### Crystals that contain tellurium: effective electron mass, effective hole mass and band gap

Here are 9 crystals that contain tellurium. The columns show effective electron mass, effective hole mass and band gap. These are calculated values. The method is PBEsol, and the program is VASP 6.6.1.

\begin{tabular}{lrrrr}
\hline
crystal & structure & electron mass (mₑ) & hole mass (mₑ) & band gap (eV) \\
\hline
Cd4HgTe5 & I-4 & 0.03 & 0.083 & 0.348 \\
Sb2As2Te3S3 & Cm & 0.14 & 0.593 & 0.433 \\
Hg2PbTe2Se & Cm & 0.16 & 0.516 & 0.412 \\
Cd4TeSe2S & Pmm2 & 0.05 & 0.140 & 0.409 \\
MgZn3Cd4Te8 & I-4m2 & 0.08 & 0.178 & 0.898 \\
Li2SnTe3 & Cc & 0.45 & 0.382 & 0.985 \\
YCuTe2 & I-42d & 1.01 & 1.478 & 1.033 \\
Ca4TeS3 & Pm-3m & 0.37 & 0.385 & 1.871 \\
Zn2Cd2TeSeS2 & P-42\_1m & 0.09 & 0.215 & 0.786 \\
\hline
\end{tabular}

Among these crystals, YCuTe2 has the largest effective electron mass. Cd4HgTe5 has the smallest one. There is a trend here. Where the effective hole mass is larger, the effective electron mass is mostly larger as well. Not every pair fits. Sb2As2Te3S3 has the larger effective hole mass, 0.593 mₑ compared with 0.382 mₑ for Li2SnTe3. Its effective electron mass, 0.14 mₑ, is smaller than the 0.45 mₑ of Li2SnTe3. Group the crystals by whether they contain cadmium. The 4 that do average 0.06 mₑ in effective electron mass. The others average 0.43 mₑ.